### Crystals that contain europium: maximum zone-centre phonon frequency without LO shift, net spin moment per atom and minimum optical phonon frequency

Below are the maximum zone-centre phonon frequency without LO shift, net spin moment per atom and minimum optical phonon frequency of 8 crystals that contain europium. Each value comes from a PBE calculation carried out in the unnamed plane-wave code.

<table>
<tr><th>crystal</th><th>structure</th><th>max. phonon at Γ, no LO shift (cm⁻¹)</th><th>net moment per atom (μB)</th><th>min. optical phonon at Γ (cm⁻¹)</th></tr>
<tr><td>CaEu</td><td>WC type</td><td>123</td><td>3.8</td><td>59.17</td></tr>
<tr><td>EuGdO2</td><td>R3m</td><td>346</td><td>3.6</td><td>69.92</td></tr>
<tr><td>Eu3Te2S</td><td>P-3m1</td><td>189</td><td>3.5</td><td>60.97</td></tr>
<tr><td>Eu2TeS</td><td>P4/mmm</td><td>152</td><td>3.5</td><td>44.62</td></tr>
<tr><td>SrEuSe2</td><td>P4/mmm</td><td>150</td><td>1.7</td><td>63.12</td></tr>
<tr><td>EuCdTeS</td><td>R3m</td><td>170</td><td>1.7</td><td>43.72</td></tr>
<tr><td>EuPd2As2</td><td>P4/mmm</td><td>205</td><td>1.4</td><td>71.47</td></tr>
<tr><td>BaEuSi4</td><td>P-3m1</td><td>407</td><td>1.1</td><td>74.39</td></tr>
</table>

- The maximum zone-centre phonon frequency without LO shift and the minimum optical phonon frequency largely go together: a higher maximum zone-centre phonon frequency without LO shift usually comes with a higher minimum optical phonon frequency.
- EuCdTeS and CaEu provide a counterexample. The maximum zone-centre phonon frequency without LO shift of EuCdTeS is higher (170 cm⁻¹ against 123 cm⁻¹), but the minimum optical phonon frequency of EuCdTeS is lower (43.72 cm⁻¹ against 59.17 cm⁻¹).
- The highest minimum optical phonon frequency belongs to BaEuSi4 (74.39 cm⁻¹) and the lowest to EuCdTeS (43.72 cm⁻¹).